Band gaps of crystals that contain gallium

For 9 crystals that contain gallium, the table gives band gaps. The values come from PBE+D3 calculations that I run in PySCF 2.15.1. These values use structures that I first relax with PBEsol. Unlike the other columns, the mean atomic mass follows directly from the formula.

\begin{tabular}{lrr}
\hline
crystal & band gap (eV) & mean atomic mass (u) \\
\hline
AlGa2BN4 (Pm) & 2.949 & 29.2 \\
GaAlN2 (P3m1) & 2.917 & 31.2 \\
GaBP2 (P-4m2) & 0.372 & 35.6 \\
Al2GaInN4 (P-42m) & 1.993 & 36.8 \\
GaP (zinc blende) & 1.615 & 50.3 \\
AlGa2BAs4 (Pm) & 0.212 & 59.6 \\
Al2GaIn3Sb3As3 (Pmm2) & 0.000 & 88.2 \\
Al2GaIn3Sb6 (P-4m2) & 0.263 & 99.9 \\
GaInSb2 (Pmn2\_1) & 0.000 & 107.0 \\
\hline
\end{tabular}

Averaged over the crystals that contain nitrogen, 3 in all, the band gap is 2.620 eV. For the rest it is 0.410 eV. The band gap and the mean atomic mass mostly run against each other. A larger band gap usually comes with a lower mean atomic mass. Against this tendency, Al2GaInN4 has a larger band gap than GaBP2 (1.993 eV against 0.372 eV) and yet a higher mean atomic mass (36.8 u against 35.6 u). Keep in mind that PBE+D3 tends to give smaller band gaps than measurements do.